Each row of the table is one of 7 crystals of space group P4/mmm that contain sulfur. The columns give linear thermal expansion coefficient at 300 K, entropy at 298 K, Grüneisen parameter and bulk modulus, calculated with PET-OMAD-S and the program UPET 0.3.1.

| crystal | linear thermal expansion at 300 K (×10⁻⁶/K) | entropy at 298 K (J/(K·mol of atoms)) | Grüneisen parameter at 300 K | bulk modulus (GPa) |
|---|---|---|---|---|
| La2PS | 14.2 | 36 | 2.1 | 76 |
| Ba2SeS | 16.3 | 44 | 1.7 | 40 |
| LaPbS2 | 17.1 | 41 | 2.4 | 75 |
| Ba2TeS | 22.2 | 48 | 2.3 | 37 |
| K4SeS | 27.4 | 42 | 1.3 | 18 |
| Li4SeS | 28.1 | 23 | 1.5 | 38 |
| Na4SeS | 28.3 | 35 | 1.3 | 25 |

Compare any two crystals in the table. In most cases, the one with the higher bulk modulus has the smaller linear thermal expansion coefficient at 300 K. An example against the trend is LaPbS2 compared with Ba2SeS. With 75 GPa against 40 GPa, LaPbS2 has the higher bulk modulus. Its linear thermal expansion coefficient at 300 K, however, is larger: 17.1 ×10⁻⁶/K against 16.3 ×10⁻⁶/K. Consider only the 4 crystals that contain selenium. Their mean bulk modulus comes to 30 GPa. The remaining crystals give a mean of 63 GPa. Take Li4SeS 38 GPa, Na4SeS 25 GPa, K4SeS 18 GPa. From one member to the next, a single element is replaced by the one below it in its group. Each step decreases the bulk modulus. The bulk modulus ranges from 18 GPa for K4SeS to 76 GPa for La2PS. So La2PS has the highest value, and K4SeS has the lowest.